## The density of states near the Fermi level and substitution energy of oxygen-doped crystals

Calculations with PBEsol in VASP 6.6.1 give the density of states near the Fermi level and substitution energy of the 10 oxygen-doped crystals collected in the table.

| crystal | crystal structure | defect | DOS within 0.4 eV of the Fermi level (states/eV per atom) | substitution energy (eV) |
|---|---|---|---|---|
| Zr4C3N | R-3m | O-doped, cell of 32 atoms | 0.2 | -1.8 |
| HfB2 | P6/mmm | O-doped, cell of 24 atoms | 0.2 | 1.8 |
| HfN | rock salt | O-doped, cell of 32 atoms | 0.3 | -0.9 |
| B4PN3 | Cm | O-doped, cell of 40 atoms | 0.2 | 0.2 |
| Hf4CN2 | I-4m2 | O-doped, cell of 35 atoms | 0.5 | -1.5 |
| SrHfB2C2 | P-3m1 | O-doped, cell of 24 atoms | 0.2 | -0.4 |
| ZrHf2TiN4 | I4/mmm | O-doped, cell of 32 atoms | 0.4 | -1.5 |
| CaN2 | I4/mmm | O-doped, cell of 24 atoms | 0.5 | -1.5 |
| Hf2Ti2CN3 | P4/mmm | O-doped, cell of 32 atoms | 0.4 | -3.7 |
| TaNbC2 | Pmm2 | O-doped, cell of 32 atoms | 0.7 | -4.4 |

The substitution energy ranges from -4.4 eV for O-doped TaNbC2 to 1.8 eV for O-doped HfB2. On the whole, the density of states near the Fermi level is lower where the substitution energy is higher, though the tendency is not without exceptions. The tendency has exceptions. One is O-doped HfN, which has a higher substitution energy than O-doped Zr4C3N (-0.9 eV against -1.8 eV) but a density of states near the Fermi level of 0.3 states/eV per atom, higher than the 0.2 states/eV per atom of O-doped Zr4C3N.